# Effective electron mass and minimum direct gap of crystals that contain gallium

Calculated effective electron mass and minimum direct gap are given for 8 crystals that contain gallium. The calculations were done with LDA in CP2K. For the structures, an earlier relaxation with PBEsol was used.

\begin{tabular}{lrrr}
\hline
crystal & structure & electron mass (mₑ) & minimum direct gap (eV) \\
\hline
AlGaBi2O6 & R3 & 0.49 & 2.97 \\
MgAlGa3CdO8 & R3m & 0.26 & 2.47 \\
AlGa3In2N6 & P31m & 0.14 & 1.27 \\
Al3GaB2N6 & P31m & 0.48 & 3.91 \\
Al5Ga2N7 & R3m & 0.39 & 3.07 \\
Al2Ga2SiO8 & C2/m & 0.38 & 3.28 \\
GaAlSb2 & Pmc2\_1 & 0.13 & 0.44 \\
GaInO3 & R32 & 0.17 & 1.71 \\
\hline
\end{tabular}

On the whole, the effective electron mass is larger in crystals whose minimum direct gap is larger. The trend is not without exceptions. Al2Ga2SiO8 is an exception. Its minimum direct gap is larger than that of AlGaBi2O6 (3.28 eV against 2.97 eV). Yet its effective electron mass, 0.38 mₑ, is smaller than that of AlGaBi2O6, 0.49 mₑ. At the top of the range in minimum direct gap stands Al3GaB2N6, with 3.91 eV. At the bottom stands GaAlSb2, with 0.44 eV.